Here we have 6 crystals that contain mercury, and the table gives their density and lattice thermal conductivity at 300 K as we calculate them with PBEsol in VASP.

| crystal | density (g/cm³) | lattice thermal conductivity at 300 K (W/(m K)) |
|---|---|---|
| HgCdTe2 (Pmc2_1) | 6.8 | 2 |
| HgS (zinc blende) | 7.6 | 2 |
| Ga2HgS4 (I-4) | 5.0 | 3 |
| Cd2HgSe3 (P3m1) | 6.4 | 2 |
| Mg3HgS4 (P-4m2) | 3.6 | 4 |
| CaHgF4 (P4/mmm) | 6.3 | 3 |

When the lattice thermal conductivity at 300 K goes up, the density mostly goes down. The density runs from 3.6 g/cm³ for Mg3HgS4 up to 7.6 g/cm³ for HgS.